**Poisson's ratio and lattice thermal conductivity at 300 K computed for crystals that contain selenium**

Below you will find 6 crystals that contain selenium, each with its Poisson's ratio and lattice thermal conductivity at 300 K as calculated in UPET with PET-MAD-S 1.6.

```json
[
  {"crystal": "Cd2SeS", "structure": "P-4m2", "Poisson's ratio": 0.374, "lattice thermal conductivity at 300 K (W/(m K))": 9},
  {"crystal": "Mg2Zn3SeS4", "structure": "I-4m2", "Poisson's ratio": 0.320, "lattice thermal conductivity at 300 K (W/(m K))": 15},
  {"crystal": "ZnBeTeSe", "structure": "P3m1", "Poisson's ratio": 0.265, "lattice thermal conductivity at 300 K (W/(m K))": 20},
  {"crystal": "Mg3Zn3Se2S4", "structure": "P3m1", "Poisson's ratio": 0.326, "lattice thermal conductivity at 300 K (W/(m K))": 12},
  {"crystal": "MgAl2Se4", "structure": "spinel", "Poisson's ratio": 0.305, "lattice thermal conductivity at 300 K (W/(m K))": 7},
  {"crystal": "PtSnSe4", "structure": "Imma", "Poisson's ratio": 0.254, "lattice thermal conductivity at 300 K (W/(m K))": 7}
]
```

I could not find any clear connection between the Poisson's ratio and the lattice thermal conductivity at 300 K in these crystals. The Poisson's ratio is highest for Cd2SeS (0.374) and lowest for PtSnSe4 (0.254).